Listed below are the change in volume per atom and distance to the site's neighbours of 10 point defects in crystals that contain silicon. All values were calculated with GFN1-xTB in tblite.

```
crystal   crystal structure                                                            defect  change in volume (%)  mean distance to neighbours (Å)
Si3Sn2                 C2/m                                                          12.5% In                −1.256                           2.7290
Si5Sn                  P2/m                                        In-doped, cell of 24 atoms                −0.918                           2.7126
Si2Sn                 I-4m2                                        In-doped, cell of 30 atoms                −0.628                           2.6622
Si7Sn                 I-42m                                        Ga-doped, cell of 32 atoms                −0.112                           2.5512
Si3Sn                  Fmm2                                                          12.5% Ga                −0.369                           2.5376
SiGe                   P3m1                                        Al-doped, cell of 24 atoms                 0.889                           2.5079
Si3Ge                  Pmm2  P-doped, +1% biaxial strain in the (100) plane, cell of 32 atoms                −0.482                           2.3792
Si3C                  P-4m2                  3.33% P, +1.2% biaxial strain in the (001) plane                −0.647                           2.2941
SiGe5Sn2                I-4                                         B-doped, cell of 32 atoms                −2.854                           2.1822
Si4SnC5                P3m1                                        In-doped, cell of 40 atoms                 0.490                           2.1667
```

Al-doped SiGe has the largest change in volume per atom in the table (0.889 %), and B-doped SiGe5Sn2 has the smallest change in volume per atom (−2.854 %). No clear relation between distance to the site's neighbours and change in volume per atom appears in these data. The distance to the site's neighbours of B-doped SiGe5Sn2 (2.1822 Å) is close to that of In-doped Si4SnC5 (2.1667 Å), whereas their change in volume per atom differs clearly, at −2.854 % and 0.490 %.